The values of band gaps shown here for 16 crystals of space group P4mm that contain oxygen were obtained from calculations with r2SCAN, run in GPAW. The crystal structures used here had been relaxed beforehand with rev-vdW-DF2. The mean atomic mass is not a result of the calculations, but follows directly from the chemical formula.

```json
[
  {"crystal": "SnPbO2", "mean atomic mass (u)": 89, "band gap (eV)": 0.90},
  {"crystal": "CdPbO2", "mean atomic mass (u)": 88, "band gap (eV)": 1.72},
  {"crystal": "ZnPbO2", "mean atomic mass (u)": 76, "band gap (eV)": 1.83},
  {"crystal": "PtGeO2", "mean atomic mass (u)": 75, "band gap (eV)": 0.94},
  {"crystal": "SnPbO3", "mean atomic mass (u)": 75, "band gap (eV)": 1.82},
  {"crystal": "PbZrO3", "mean atomic mass (u)": 69, "band gap (eV)": 2.60},
  {"crystal": "LiBiO2", "mean atomic mass (u)": 62, "band gap (eV)": 1.77},
  {"crystal": "PbTiO3", "mean atomic mass (u)": 61, "band gap (eV)": 2.06},
  {"crystal": "GeSnO2", "mean atomic mass (u)": 56, "band gap (eV)": 0.92},
  {"crystal": "ZnSnO2", "mean atomic mass (u)": 54, "band gap (eV)": 1.88},
  {"crystal": "CuSnO2", "mean atomic mass (u)": 54, "band gap (eV)": 0.00},
  {"crystal": "ZnCuO2", "mean atomic mass (u)": 40, "band gap (eV)": 0.00},
  {"crystal": "LiSbO2", "mean atomic mass (u)": 40, "band gap (eV)": 1.61},
  {"crystal": "MgGeO2", "mean atomic mass (u)": 32, "band gap (eV)": 1.78},
  {"crystal": "LiAsO2", "mean atomic mass (u)": 28, "band gap (eV)": 1.49},
  {"crystal": "LiPO2", "mean atomic mass (u)": 17, "band gap (eV)": 0.92}
]
```

The band gap rises steadily along LiPO2 0.92 eV, LiAsO2 1.49 eV, LiSbO2 1.61 eV, LiBiO2 1.77 eV, a series in which one element moves down its group of the periodic table. Within this set, there is no evident tendency linking band gap with mean atomic mass. Although the band gap of LiBiO2 (1.77 eV) is close to that of MgGeO2 (1.78 eV), the two differ noticeably in mean atomic mass, with 62 u against 32 u. Averaged over the 6 crystals that contain lead, the band gap is 1.82 eV, while the remaining crystals average 1.13 eV.